Computed net spin moment per atom, density and lattice parameter a for crystals of space group Pmmm that contain palladium

We calculated the net spin moment per atom, density and lattice parameter a of 15 crystals of space group Pmmm that contain palladium with PBEsol, using the unnamed code, and list them in the following table. The listed mean atomic mass derives from composition alone, not from the calculations.

```
crystal,net moment per atom (μB),mean atomic mass (u),density (g/cm³),a (Å)
Ni3Pd,0.6,70.62,10.16,2.5743
FeCo2Pd,1.6,70.03,9.83,2.6027
MnNi2Pd,0.0,69.69,9.74,2.6043
CoPd,1.1,82.68,10.81,2.6448
Fe2CoNi4Pd,1.3,63.98,9.48,3.5257
MnFe2Ni4Pd,1.5,63.48,9.15,3.5723
Co3Pd3Mo2,0.1,85.99,11.03,3.5954
MnFe2Ni5Pd4,1.2,73.81,9.98,3.6440
MnFe3Pd2Pt2,1.6,103.18,12.70,3.6509
Fe2Ni4PdIr,1.2,80.64,11.37,3.6566
MnFeNi3Pd3,1.2,75.77,10.04,3.6591
Fe2Ni4PdPt,1.1,81.00,11.32,3.6777
Fe3Ni5PdPt3,1.1,96.06,12.95,3.6883
MnCo3Pd2Pt2,1.1,104.34,13.39,3.6980
CoNiPd4Sn2,0.2,97.59,11.06,3.9105
```

Ni3Pd sits at the bottom of the lattice parameter a range with 2.5743 Å, and CoNiPd4Sn2 at the top with 3.9105 Å. Across the table, a larger lattice parameter a and a higher mean atomic mass generally occur together. Exceptions exist. One is MnFe2Ni4Pd, whose lattice parameter a of 3.5723 Å is larger than the 2.5743 Å of Ni3Pd, while its mean atomic mass of 63.48 u is lower than the 70.62 u of Ni3Pd. The comparison of MnFe2Ni5Pd4 with CoPd also runs against the tendency. MnFe2Ni5Pd4 has a larger lattice parameter a, 3.6440 Å compared with 2.6448 Å, while its mean atomic mass, 73.81 u, is lower than that of CoPd, 82.68 u. The lattice parameter a of MnFe3Pd2Pt2 (3.6509 Å) is close to that of MnFeNi3Pd3 (3.6591 Å), yet their mean atomic mass values differ clearly (103.18 u and 75.77 u).